**Gap between filled and empty levels and maximum atomic spin moment of chromium-doped crystals**

Each row is one of 11 chromium-doped crystals, and the columns give its gap between filled and empty levels and maximum atomic spin moment as calculated with HSE06 using VASP 6.6.1. The structures themselves were relaxed with r2SCAN, not with the method used for the values.

```
crystal     crystal structure                      defect  gap between filled and empty levels (eV)  max. spin moment of an atom (μB)
BiFeO3                    R3c  Cr-doped, cell of 30 atoms                                     2.875                               4.2
Cu2ZnSnSe4                I-4  Cr-doped, cell of 32 atoms                                     0.161                               4.1
Cu2O                    Pn-3m  Cr-doped, cell of 24 atoms                                     0.985                               4.0
MgO                 rock salt  Cr-doped, cell of 54 atoms                                     2.889                               3.7
ZnS                    P6_3mc  Cr-doped, cell of 36 atoms                                     1.658                               3.6
MgRh2O4                spinel  Cr-doped, cell of 28 atoms                                     3.081                               2.9
ZnSnP2                  I-42d  Cr-doped, cell of 32 atoms                                     0.720                               2.8
Cd2GeSn2O8               C2/m  Cr-doped, cell of 26 atoms                                     2.189                               2.2
SnO2                 P4_2/mnm  Cr-doped, cell of 24 atoms                                     2.184                               2.1
Si3N4                  P6_3/m  Cr-doped, cell of 28 atoms                                     2.672                               1.9
LiNbO3                    R3c  Cr-doped, cell of 40 atoms                                     2.226                               1.0
```

Among these crystals, Cr-doped LiNbO3 has the smallest maximum atomic spin moment (1.0 μB) and Cr-doped BiFeO3 the largest (4.2 μB). Sorting by maximum atomic spin moment does not sort the crystals by gap between filled and empty levels in any clear way, so the two seem unrelated in this table.